This memo collects calculated maximum gap near the Fermi level, change in volume per atom and distance to the site's neighbours for 15 strontium-doped crystals that contain oxygen. The calculations were run with PBE in VASP 6.6.1.

```
crystal        crystal structure                                                                defect  max. gap near the Fermi level (eV)  change in volume (%)  mean distance to neighbours (Å)
LuTaO4                      C2/c                                            Sr-doped, cell of 24 atoms                               4.170                 4.506                           2.5061
Na2AlInSi4O12                 C2                                            Sr-doped, cell of 40 atoms                               3.826                 3.261                           2.5122
ScGaIn2O6                     R3                                            Sr-doped, cell of 40 atoms                               1.976                 2.360                           2.4460
LaLuY2O6                    P3m1                                            Sr-doped, cell of 30 atoms                               4.163                 2.079                           2.4543
LuY2ScO6                    P3m1                                            Sr-doped, cell of 40 atoms                               3.749                 1.976                           2.5496
LaYAl2O6                     R32                                            Sr-doped, cell of 40 atoms                               4.488                 0.746                           2.4829
YAl2BiO6                     R32                                            Sr-doped, cell of 40 atoms                               2.608                 0.679                           2.4345
LaYScAlO6                     R3                                            Sr-doped, cell of 40 atoms                               4.553                 0.170                           2.4499
LaLuSO2                     P3m1  Sr-doped, +1.5% biaxial strain in the (0001) plane, cell of 35 atoms                               2.589                 0.118                           2.5724
Ba2ZrHfO6                  Fm-3m                                            Sr-doped, cell of 40 atoms                               3.325                -0.541                           2.9500
BaSnO3          cubic perovskite                                            Sr-doped, cell of 40 atoms                               0.405                -0.687                           2.9198
BaCaTi2O6                   Pmm2                                            Sr-doped, cell of 40 atoms                               1.994                -0.768                           2.6222
Ba3Zr2HfO9                P4/mmm                                            Sr-doped, cell of 30 atoms                               3.354                -1.003                           2.9601
BaO                    rock salt                                            Sr-doped, cell of 32 atoms                               2.130                -1.155                           2.6948
BaWO4                     I4_1/a                                            Sr-doped, cell of 24 atoms                               4.552                -3.209                           2.7153
```

No consistent pattern links the maximum gap near the Fermi level to the distance to the site's neighbours here. The maximum gap near the Fermi level ranges from 0.405 eV for Sr-doped BaSnO3 to 4.553 eV for Sr-doped LaYScAlO6.